Calculated values: maximum zone-centre phonon frequency without LO shift and shear modulus of crystals of space group Amm2

Below, 10 crystals of space group Amm2 with their maximum zone-centre phonon frequency without LO shift and shear modulus, each value calculated at the PBEsol level in VASP 6.6.1.

| crystal | max. phonon at Γ, no LO shift (cm⁻¹) | shear modulus (GPa) |
|---|---|---|
| ZrHf3CN | 628.84 | 106.4 |
| AlGa2InSb4 | 310.28 | 26.5 |
| TiCrH | 1798.24 | 73.3 |
| Si7Sn | 486.79 | 52.6 |
| NaTa2AgO6 | 883.10 | 97.5 |
| La2SiGe | 262.50 | 40.6 |
| Al3GaSb4 | 331.37 | 29.4 |
| K2PtI3Br | 210.89 | 5.6 |
| Zn3CdO4 | 572.37 | 26.6 |
| Si3PbC4 | 854.34 | 128.1 |

Of all entries, Si3PbC4 has the highest shear modulus, at 128.1 GPa. K2PtI3Br has the lowest, at 5.6 GPa. Sorting by maximum zone-centre phonon frequency without LO shift roughly sorts by shear modulus as well, with a higher maximum zone-centre phonon frequency without LO shift usually meaning a higher shear modulus. The tendency breaks for TiCrH and ZrHf3CN. Although the maximum zone-centre phonon frequency without LO shift of TiCrH (1798.24 cm⁻¹) is higher than that of ZrHf3CN (628.84 cm⁻¹), the shear modulus of TiCrH (73.3 GPa) is lower than that of ZrHf3CN (106.4 GPa).